Density of states near the Fermi level, distance to the site's neighbours and change in volume per atom across point defects in crystals that contain phosphorus

Here are 6 point defects in crystals that contain phosphorus with their density of states near the Fermi level, distance to the site's neighbours and change in volume per atom. These values come from r2SCAN+D3(BJ)-ATM calculations run in the unnamed code.

```
crystal  crystal structure                      defect  DOS within 0.4 eV of the Fermi level (states/eV per atom)  mean distance to neighbours (Å)  change in volume (%)
MoP2                Cmc2_1  Zr-doped, cell of 36 atoms                                                       0.20                           2.5882                   1.9
Sn4As3P              Pm-3m  Al-doped, cell of 32 atoms                                                       0.31                           2.7021                  -1.6
Nb4P3C                P3m1                     5.56% S                                                       0.45                           2.6358                   0.3
In3AsPN               P3m1  Si-doped, cell of 54 atoms                                                       0.10                           2.5274                  -0.3
Sc5PN4                R-3m   C-doped, cell of 40 atoms                                                       0.14                           2.2599                   0.6
SrCuP             P6_3/mmc  Ge-doped, cell of 24 atoms                                                       0.14                           2.4153                   1.5
```

Distance to the site's neighbours and density of states near the Fermi level broadly move in the same direction in this set: a larger distance to the site's neighbours tends to come with a higher density of states near the Fermi level. Compare Si-doped In3AsPN with C-doped Sc5PN4. Although Si-doped In3AsPN has the larger distance to the site's neighbours, 2.5274 Å against 2.2599 Å, its density of states near the Fermi level of 0.10 states/eV per atom is lower than that of C-doped Sc5PN4, 0.14 states/eV per atom. Of all the entries, C-doped Sc5PN4 has the smallest distance to the site's neighbours (2.2599 Å), while Al-doped Sn4As3P has the largest (2.7021 Å).